## Crystals of space group Imm2: Poisson's ratio, volume per atom and bulk modulus

The table lists Poisson's ratio, volume per atom and bulk modulus for 15 crystals of space group Imm2. All values were calculated with PET-OMat-S in UPET 0.3.1.

| crystal | Poisson's ratio | volume per atom (Å³) | bulk modulus (GPa) |
|---|---|---|---|
| CuGe2Te2Se | 0.279 | 25.930 | 30.0 |
| Al3GaSbAs3 | 0.247 | 25.203 | 58.7 |
| HgPb2Te3 | 0.256 | 34.792 | 18.2 |
| Al5Sb4P | 0.257 | 28.045 | 53.1 |
| Au2GeTe3 | 0.381 | 31.357 | 46.7 |
| PtGe2Te2Se | 0.309 | 26.117 | 40.3 |
| AlCuPt | 0.347 | 13.802 | 163.8 |
| GaIn4As3P2 | 0.264 | 27.059 | 53.9 |
| Ti3MoCN | 0.323 | 12.874 | 172.4 |
| NiCuRh | 0.335 | 12.393 | 186.8 |
| Ga3SbAs2 | 0.231 | 25.781 | 53.4 |
| LaYRh2As2 | 0.402 | 21.296 | 107.2 |
| MgCd2Se2S | 0.346 | 27.494 | 47.3 |
| Li3Co4Ni2Ge3 | 0.269 | 11.095 | 145.7 |
| NiPdIrSi6 | 0.427 | 14.943 | 149.0 |

HgPb2Te3 has the largest volume per atom, at 34.792 Å³. Li3Co4Ni2Ge3 has the smallest, at 11.095 Å³. Volume per atom and bulk modulus tend to move in opposite directions. Where the volume per atom is larger, the bulk modulus is usually lower. Compare Al5Sb4P with CuGe2Te2Se. Al5Sb4P has the larger volume per atom: 28.045 Å³ against 25.930 Å³. Its bulk modulus is higher, though: 53.1 GPa against 30.0 GPa. AlCuPt and Li3Co4Ni2Ge3 are another exception. The volume per atom of AlCuPt is larger, 13.802 Å³ against 11.095 Å³. Yet its bulk modulus is higher: 163.8 GPa against 145.7 GPa. Group the crystals. 3 of them contain nickel, with a mean volume per atom of 12.810 Å³. The others give a mean of 24.979 Å³.